This table holds maximum atomic spin moment, substitution energy and distance to the site's neighbours of 7 copper-doped crystals, all worked out by calculation in the unnamed code with r2SCAN.

| crystal | crystal structure | defect | max. spin moment of an atom (μB) | substitution energy (eV) | mean distance to neighbours (Å) |
|---|---|---|---|---|---|
| FeNiPt2 | P4/mmm | Cu-doped, cell of 32 atoms | 3.5 | 0.4 | 2.6873 |
| TiZnO3 | R3c | Cu-doped, cell of 40 atoms | 0.7 | 2.2 | 2.0943 |
| Ni2SiO4 | spinel | Cu-doped, cell of 28 atoms | 1.7 | 1.4 | 2.0823 |
| GaN | zinc blende | Cu-doped, cell of 32 atoms | 0.7 | 4.3 | 1.9802 |
| BaNiO2 | Cmcm | Cu-doped, cell of 32 atoms | 0.6 | 0.8 | 1.9580 |
| LaAlO3 | R-3c | Cu-doped, cell of 70 atoms | 1.1 | 7.3 | 1.9574 |
| BN | wurtzite | Cu-doped, cell of 48 atoms | 0.7 | 8.2 | 1.8215 |

The distance to the site's neighbours ranges from 1.8215 Å for Cu-doped BN to 2.6873 Å for Cu-doped FeNiPt2. Broadly, as the substitution energy rises here, the distance to the site's neighbours falls. One exception: Cu-doped TiZnO3 has a higher substitution energy than Cu-doped BaNiO2, 2.2 eV against 0.8 eV, but a larger distance to the site's neighbours, 2.0943 Å against 1.9580 Å. The 3 crystals that contain nickel have a mean distance to the site's neighbours of 2.2425 Å. The others average 1.9633 Å.